Below are band gaps of 12 crystals of space group R3m that contain phosphorus. The values come from LDA calculations run in VASP. Structures were relaxed beforehand with PBEsol. Mean atomic mass is not a calculated result. It follows from the formula.

| crystal | band gap (eV) | mean atomic mass (u) |
|---|---|---|
| GaIn4As3P2 | 0.00 | 81.6 |
| InBP2 | 0.00 | 46.9 |
| CdGeAsP | 0.00 | 72.7 |
| GaIn3As2P2 | 0.00 | 78.2 |
| TlSbPBr | 0.00 | 109.3 |
| GaIn3P4 | 0.41 | 67.3 |
| AlGa2In2P5 | 0.79 | 55.1 |
| Ga2AsP | 0.86 | 61.3 |
| Al2AsP | 1.26 | 40.0 |
| Al2Ga3P5 | 1.37 | 41.8 |
| Al6GaP7 | 1.38 | 32.0 |
| Ca3AsPO8 | 4.22 | 27.2 |

Averaged over the 5 crystals that contain indium, band gap is 0.24 eV. Over the remaining crystals it is 1.30 eV. In most pairs of crystals, the one with the larger band gap has the lower mean atomic mass. GaIn3P4 and InBP2 break the pattern. Band gap: 0.41 eV for GaIn3P4, 0.00 eV for InBP2. Mean atomic mass: 67.3 u for GaIn3P4, 46.9 u for InBP2, so the mean atomic mass of GaIn3P4 is higher. Band gaps from LDA are usually smaller than measured ones.